Computed values: mean nearest-neighbour distance and energy above the bulk of single layers that contain selenium

Each row is one of 10 single layers that contain selenium. The mean nearest-neighbour distance and energy above the bulk come from calculations with r2SCAN+D3(BJ). The program was GPAW.

| crystal | mean nearest-neighbour distance (Å) | energy above the bulk (J/m²) |
|---|---|---|
| NbGaSe2S2 | 2.3869 | 0.3 |
| Ga4TeSe3 | 2.4690 | 0.2 |
| PtSe2 | 2.5068 | 0.4 |
| GaIn5Se6 | 2.5913 | 0.3 |
| WMoTe2Se2 | 2.6109 | 0.4 |
| HgSnSe2 | 2.6774 | 0.3 |
| ZrSn3Se8 | 2.7075 | 0.3 |
| In2TeSe | 2.7354 | 0.3 |
| Bi2TeSe2 | 2.9374 | 0.3 |
| BiSbTe2Se | 2.9712 | 0.3 |

Sorting by mean nearest-neighbour distance does not sort by energy above the bulk. In this set they seem unrelated. The largest mean nearest-neighbour distance belongs to BiSbTe2Se, with 2.9712 Å. The smallest mean nearest-neighbour distance belongs to NbGaSe2S2, with 2.3869 Å.